Each row of the table is one of 7 crystals that contain oxygen, and the columns give the effective electron mass and minimum direct gap. These numbers were not measured but calculated, with AM05 in SIESTA.

```
crystal    structure  electron mass (mₑ)  minimum direct gap (eV)
NaHO             R3m                0.44                     3.42
Li2ZrMoO6         R3                2.75                     3.11
Ba2ZrTiO6      Fm-3m                0.57                     2.30
PbTiO3          Amm2                0.78                     2.25
ZnBe3SO3          Pm                0.40                     1.74
Zn5CdO6           Cm                0.13                     0.61
Zn4CdO5        I-4m2                0.10                     0.50
```

As a rule, crystals with a larger minimum direct gap also have a larger effective electron mass, though the rule does not hold in every case. We can see an exception when we compare NaHO with PbTiO3. NaHO has the larger minimum direct gap (3.42 eV against 2.25 eV), and yet its effective electron mass of 0.44 mₑ is smaller than the 0.78 mₑ of PbTiO3. On average, the minimum direct gap is 0.95 eV for the 3 crystals that contain zinc and 2.77 eV for all the others. Among these crystals, the minimum direct gap is largest for NaHO, where it reaches 3.42 eV. It is smallest for Zn4CdO5, at 0.50 eV.